### Survey of band gap and effective hole mass in crystals that contain potassium

Each row gives the calculated band gap and effective hole mass for one of 7 crystals that contain potassium. The calculations used TPSS, run in VASP. Prior to the calculations, each structure was relaxed using PBEsol.

```json
[
  {"crystal": "K3Mo2ClO7 (P6_3/mmc)", "band gap (eV)": 3.5, "hole mass (mₑ)": 8.6},
  {"crystal": "K3Mo2BrO7 (P6_3/mmc)", "band gap (eV)": 3.3, "hole mass (mₑ)": 7.3},
  {"crystal": "K5PS4Cl2 (Amm2)", "band gap (eV)": 3.1, "hole mass (mₑ)": 2.7},
  {"crystal": "K3Mo2IO7 (P6_3/mmc)", "band gap (eV)": 3.0, "hole mass (mₑ)": 5.8},
  {"crystal": "KLiTa2O6 (R32)", "band gap (eV)": 2.6, "hole mass (mₑ)": 2.0},
  {"crystal": "K2PtI4 (P4/mmm)", "band gap (eV)": 1.3, "hole mass (mₑ)": 2.1},
  {"crystal": "K4Ag2BiAs (Amm2)", "band gap (eV)": 1.2, "hole mass (mₑ)": 1.6}
]
```

K3Mo2ClO7 shows the largest band gap of the set, 3.5 eV, and K4Ag2BiAs the smallest, 1.2 eV. Crystals with a larger band gap tend to have a larger effective hole mass as well. K5PS4Cl2 and K3Mo2IO7 depart from this. K5PS4Cl2 has the larger band gap (3.1 eV against 3.0 eV), yet its effective hole mass is smaller (2.7 mₑ against 5.8 mₑ).